# Crystals of space group R3m compared by effective hole mass, density and minimum direct gap

What follows is a table of 12 crystals of space group R3m, each given with its effective hole mass, density and minimum direct gap. None of these figures was measured: they come from calculations with r2SCAN, carried out in VASP 6.6.1.

| crystal | hole mass (mₑ) | density (g/cm³) | minimum direct gap (eV) |
|---|---|---|---|
| Ca2AuN | 3.195 | 6.0 | 0.98 |
| InAsO3 | 2.191 | 5.1 | 3.85 |
| Sn2AsP | 0.534 | 4.3 | 1.43 |
| MgZnSe2 | 0.378 | 4.2 | 2.24 |
| SrPH | 0.352 | 3.2 | 2.03 |
| Al2GaInP4 | 0.325 | 3.5 | 1.68 |
| Cd2SnPb2Se5 | 0.286 | 7.3 | 0.63 |
| B5As2P3 | 0.263 | 4.0 | 2.94 |
| InSiP | 0.240 | 4.1 | 1.15 |
| ZnIn4P4S | 0.228 | 4.6 | 0.99 |
| Sn2Pb3Te4Se | 0.110 | 7.3 | 0.54 |
| Ga4CdSb4S | 0.075 | 5.4 | 0.37 |

Those 6 crystals that contain phosphorus average 3.9 g/cm³ in density, while the remaining ones average 5.9 g/cm³. The table points to an inverse tendency: the density mostly declines as the minimum direct gap grows. The tendency does not hold everywhere. For InAsO3, the minimum direct gap is 3.85 eV, above the 1.68 eV of Al2GaInP4, but the density of InAsO3, 5.1 g/cm³, is higher than that of Al2GaInP4, 3.5 g/cm³.